For 10 crystals of space group P-43m that contain germanium, density, lattice parameter a and band gap were computed using revTPSS in VASP, and the results are collected below. Unlike the other columns, the mean atomic mass needs no calculation, only the formula.

```
crystal,density (g/cm³),mean atomic mass (u),a (Å),band gap (eV)
Si5Ge3,3.516,44.8,5.531,0.438
TiSi3Ge4,3.886,52.8,5.652,0.358
Si3Ge5,4.235,55.9,5.598,0.390
GeSn3C4,6.533,59.6,4.949,0.967
Hf3GeO8,9.621,61.3,5.027,4.444
Si3Ge4Sn,4.419,61.7,5.703,0.244
Nb4Co4Si3Ge,7.261,63.7,5.591,0.925
TaSi3Ge4,5.082,69.5,5.663,0.000
Nb4Co4SiGe3,7.998,71.1,5.616,1.091
Ge5Sn3,5.433,89.9,6.035,0.000
```

Averaged over the 7 crystals that contain silicon, the band gap is 0.492 eV, against 1.804 eV for the rest. In general, the band gap falls as the lattice parameter a rises, with a few departures. Compare Nb4Co4SiGe3 with Si5Ge3. The lattice parameter a of Nb4Co4SiGe3 is 5.616 Å, that of Si5Ge3 5.531 Å, and yet the band gap of Nb4Co4SiGe3 (1.091 eV) is larger than that of Si5Ge3 (0.438 eV).